Films with (100) faces that contain oxygen compared by electron affinity and band gap

This table holds 7 films with (100) faces that contain oxygen. Each row gives the electron affinity and band gap, calculated with PBE in GPAW 26.7.0.

```
crystal,crystal structure,film,electron affinity (eV),band gap (eV)
GeO2(100),rutile,6.7 Å,6.246,2.180
CdSnO3(100),C2/m,11.6 Å,6.078,0.827
SiO2(100),C222_1,13.1 Å,4.935,1.597
ZrTiO4(100),P2_1,9.9 Å,4.663,2.602
TiWO5(100),Pmn2_1,3.8 Å,4.244,2.694
MgZnO2(100),Pmn2_1,6.6 Å,3.581,2.207
Sr2MgB2O6(100),C2/m,12.0 Å,1.132,3.265
```

CdSnO3(100) shows the smallest band gap, 0.827 eV. Sr2MgB2O6(100) shows the largest, 3.265 eV. The electron affinity and the band gap tend to move in opposite directions. A larger electron affinity usually goes with a smaller band gap. An exception is GeO2(100) against CdSnO3(100): GeO2(100) has the larger electron affinity of the two (6.246 eV against 6.078 eV), yet its band gap of 2.180 eV is larger than that of CdSnO3(100) (0.827 eV).